Listed below are 10 crystals of four elements with their density and volume per atom, as calculated with PET-OMat-S in UPET 0.3.1. The column of mean atomic masses was obtained from the formulas, not from the calculations.

| crystal | structure | density (g/cm³) | volume per atom (Å³) | mean atomic mass (u) |
|---|---|---|---|---|
| Na6AsPO8 | P23 | 2.76 | 14.0 | 23 |
| SiGeN2O | P2_1 | 3.65 | 13.2 | 29 |
| TiNbCN | I-4m2 | 6.49 | 10.7 | 42 |
| HfNbV2O8 | P2 | 5.39 | 12.9 | 42 |
| Ta2SbAsO8 | P1 | 6.94 | 13.7 | 57 |
| AlNiCuAg | F-43m | 7.87 | 13.6 | 64 |
| LaNi2SiGe | Fmm2 | 7.01 | 16.9 | 71 |
| Ti4FeCuIr2 | R-3m | 9.94 | 14.5 | 87 |
| TaMnAlRu | F-43m | 10.65 | 14.2 | 91 |
| ScTaSbP | P-6m2 | 7.88 | 20.0 | 95 |

The largest volume per atom was calculated for ScTaSbP, at 20.0 Å³, and the smallest volume per atom for TiNbCN, at 10.7 Å³. A higher mean atomic mass mostly went together with a larger volume per atom. Not every crystal followed this tendency. TiNbCN, with a mean atomic mass of 42 u, had a higher mean atomic mass than Na6AsPO8 (23 u), yet its volume per atom of 10.7 Å³ was smaller than the 14.0 Å³ of Na6AsPO8. Divided into the 3 crystals that contain tantalum and the remaining ones, the table gave mean values of volume per atom of 16.0 Å³ and 13.7 Å³.